### Cobalt-doped crystals compared by distance to the site's neighbours, change in volume per atom and substitution energy

Using the unnamed code with r2SCAN, we calculated the distance to the site's neighbours, change in volume per atom and substitution energy of 9 cobalt-doped crystals. Here are the numbers.

```
crystal     crystal structure                      defect  mean distance to neighbours (Å)  change in volume (%)  substitution energy (eV)
Bi                       R-3m  Co-doped, cell of 32 atoms                            2.849                  -3.9                     2.568
Ti2Pt2SiGe              P-4m2  Co-doped, cell of 24 atoms                            2.435                  -1.9                     1.517
In3Pd2                  P-3m1  Co-doped, cell of 30 atoms                            2.828                  -1.1                     1.734
Rh3Si2                  P-3m1  Co-doped, cell of 30 atoms                            2.618                  -1.0                     1.084
Ru                        fcc  Co-doped, cell of 27 atoms                            2.656                  -0.8                     0.583
Fe5SiB2                I4/mcm  Co-doped, cell of 32 atoms                            2.135                  -0.2                     0.110
Al4NiPt3                   R3  Co-doped, cell of 32 atoms                            2.545                  -0.1                     0.865
NbCuPd6                P4/mmm  Co-doped, cell of 32 atoms                            2.752                   0.1                     0.318
FeSi                CsCl type  Co-doped, cell of 32 atoms                            2.362                   0.2                     0.043
```

The change in volume per atom is largest for Co-doped FeSi (0.2 %) and smallest for Co-doped Bi (-3.9 %). There is a tendency for a higher substitution energy to come with a smaller change in volume per atom, with some exceptions. The trend does not hold for Co-doped In3Pd2 and Co-doped Ti2Pt2SiGe. The substitution energy is 1.734 eV for Co-doped In3Pd2 and 1.517 eV for Co-doped Ti2Pt2SiGe, while the change in volume per atom is -1.1 % for Co-doped In3Pd2, which is larger than the -1.9 % of Co-doped Ti2Pt2SiGe. The energies below are for neutral defects, with the pure elements as the reference for atoms added or removed.